**Table of mean nearest-neighbour distance and surface energy for films with (010) faces**

For 14 films with (010) faces, the mean nearest-neighbour distance and surface energy were calculated with PET-MAD-S 1.6 using UPET, and the results are given in the following table.

```
crystal         crystal structure    film  mean nearest-neighbour distance (Å)  surface energy (J/m²)
Na2CdCl4(010)                Pbam   5.9 Å                                 2.60                  0.275
GaAlSb2(010)                   Cm  11.2 Å                                 2.72                  0.342
CoTe2(010)                   Pnnm   9.3 Å                                 2.51                  0.388
Mg5Se2S3(010)                  Cm   8.2 Å                                 2.42                  0.611
Al5As4P(010)                   Cm   4.0 Å                                 2.36                  0.696
Pd2Pt4Ge3(010)               Amm2  11.6 Å                                 2.49                  1.364
NiPtGe2(010)               P2_1/m   5.4 Å                                 2.36                  1.408
WSiGe(010)                   Cmmm   4.0 Å                                 2.55                  1.647
Y2O3(010)                    Pbcn   8.7 Å                                 2.19                  1.675
PtIrGe2(010)               Pmc2_1  12.5 Å                                 2.43                  1.803
ScInN2(010)                  C2/m   6.4 Å                                 2.12                  2.240
TaNbAsP(010)                 Imm2  10.2 Å                                 2.53                  2.590
HfO2(010)                P2_12_12   5.1 Å                                 1.97                  2.807
Sc3AlN4(010)               P2_1/m   4.6 Å                                 1.97                  3.034
```

With almost the same mean nearest-neighbour distance (2.51 Å against 2.53 Å), CoTe2(010) and TaNbAsP(010) still differed markedly in surface energy (0.388 J/m² against 2.590 J/m²). Crystals with a larger mean nearest-neighbour distance tended to have a lower surface energy. Compared with Al5As4P(010), TaNbAsP(010) had a larger mean nearest-neighbour distance, 2.53 Å against 2.36 Å, and yet a higher surface energy, 2.590 J/m² against 0.696 J/m², contrary to the tendency. WSiGe(010) and Mg5Se2S3(010) formed another exception. Even though WSiGe(010) showed a larger mean nearest-neighbour distance than Mg5Se2S3(010) (2.55 Å and 2.42 Å), the surface energy calculated for WSiGe(010), 1.647 J/m², was higher than the 0.611 J/m² calculated for Mg5Se2S3(010).